For 15 crystals that contain zinc, the density and volume per atom were calculated with MACE-MPA-0, using MACE. The values are collected below. The mean atomic mass is read off the formula, so it does not depend on the calculations.

```
crystal            density (g/cm³)  mean atomic mass (u)  volume per atom (Å³)
ZnPt (CsCl type)              14.9                 130.2                  14.6
Zn3AlPt3Sn (Amm2)             12.2                 115.9                  15.8
Zn3GaAu3Sb (R3m)              10.7                 122.3                  19.0
ZnPt3O6 (Cmmm)                10.7                  74.7                  11.6
V2Zn5Al (C222)                 6.5                  57.0                  14.5
Zn2TeSe (Amm2)                 6.0                  84.3                  23.3
ZnPb2Te2S (P3m1)               5.9                 127.8                  35.8
ZnO (P4_2/mmc)                 5.5                  40.7                  12.3
SrZn2Sb2 (P-3m1)               5.5                  92.4                  27.9
ZnGa2GeO6 (P-6m2)              5.5                  37.3                  11.4
ZnBeTeSe (P3m1)                5.0                  70.2                  23.3
MnZn4Se5 (R3m)                 4.9                  71.1                  24.2
Mg2Zn2CdO5 (Cm)                4.7                  37.2                  13.1
TiZnO3 (C2/m)                  4.5                  32.2                  12.0
SrZnH4 (P4/mmm)                3.7                  26.2                  11.6
```

As a tendency, the crystals with the higher mean atomic masses are also those with the higher densities, with some exceptions. Compare SrZn2Sb2 and V2Zn5Al: the mean atomic mass is 92.4 u for SrZn2Sb2 and 57.0 u for V2Zn5Al, while the density is 5.5 g/cm³ and 6.5 g/cm³. So here the higher mean atomic mass goes with the lower density. Volume per atom: 27.9 Å³ for SrZn2Sb2, 14.5 Å³ for V2Zn5Al. This explains why SrZn2Sb2 is the less dense of the two although its atoms are heavier. Density is mass over volume, and here the volume wins. ZnPb2Te2S and ZnPt3O6 also go against the trend. ZnPb2Te2S has the higher mean atomic mass (127.8 u against 74.7 u), yet its density is lower (5.9 g/cm³ against 10.7 g/cm³). Although ZnPb2Te2S has heavier atoms than ZnPt3O6, it is the less dense crystal. Each atom in ZnPb2Te2S occupies 35.8 Å³, while in ZnPt3O6 it occupies 11.6 Å³. With density equal to mean atomic mass divided by volume per atom, that accounts for the result. The 3 crystals that contain platinum have a mean density of 12.6 g/cm³, the others one of 5.7 g/cm³.